Calculated volume per atom and band gap of crystals that contain cadmium

Listed here are 9 crystals that contain cadmium with their volume per atom and band gap, each obtained from an r2SCAN calculation in the unnamed code. Calculations of this kind do not show whether all of these crystals can be made, and some exist only on paper.

| crystal | structure | volume per atom (Å³) | band gap (eV) |
|---|---|---|---|
| MgCdTe2 | Cm | 34.50 | 2.0 |
| Cd2SiGeAs3P | P1 | 23.87 | 0.9 |
| CdSbS2Br | C2/m | 25.26 | 1.9 |
| CdPb2H6 | I4/mmm | 12.73 | 0.0 |
| ZnCd2Pd | Pmm2 | 17.25 | 0.0 |
| Cd2SeS | I-42d | 27.05 | 1.3 |
| AlGa3Cd4As4S4 | R3m | 23.90 | 1.2 |
| AlCd2AgSe4 | I-42m | 26.69 | 1.3 |
| Mg5CdSe6 | Cm | 26.69 | 2.8 |

The largest volume per atom in the table belongs to MgCdTe2, at 34.50 Å³, and the smallest to CdPb2H6, at 12.73 Å³. With some exceptions, the crystals whose volume per atom is larger also show a larger band gap. Against this trend, Cd2SeS has a larger volume per atom than CdSbS2Br (27.05 Å³ and 25.26 Å³), but its band gap of 1.3 eV is smaller than the 1.9 eV of CdSbS2Br.